Density, mean nearest-neighbour distance and elastic constant C11 for crystals that contain copper

This table holds calculated density, mean nearest-neighbour distance and elastic constant C11 for 6 crystals that contain copper. The method was EAM, and the program was LAMMPS.

```
crystal     structure  density (g/cm³)  mean nearest-neighbour distance (Å)  C11 (GPa)
Co6Ni5Cu         P3m1             8.83                                 2.50      275.5
Co2Ni2CuPd       P3m1             9.38                                 2.51      251.5
TiCoNiCu         P4mm             7.37                                 2.53      125.7
Cu3Pt2         I4/mmm            14.93                                 2.57      216.5
TiTaCu2Ag        I4mm            10.06                                 2.72      192.0
AlCuAg2          P3m1             8.03                                 2.74      166.0
```

The elastic constant C11 spans from 125.7 GPa for TiCoNiCu to 275.5 GPa for Co6Ni5Cu. A higher elastic constant C11 usually goes with a smaller mean nearest-neighbour distance in this table. Compare TiTaCu2Ag and TiCoNiCu. TiTaCu2Ag has the higher elastic constant C11, 192.0 GPa against 125.7 GPa. Its mean nearest-neighbour distance, 2.72 Å, is still larger than the 2.53 Å of TiCoNiCu. Calculations like these do not tell whether a crystal can actually be made. Several of the crystals here exist only on paper.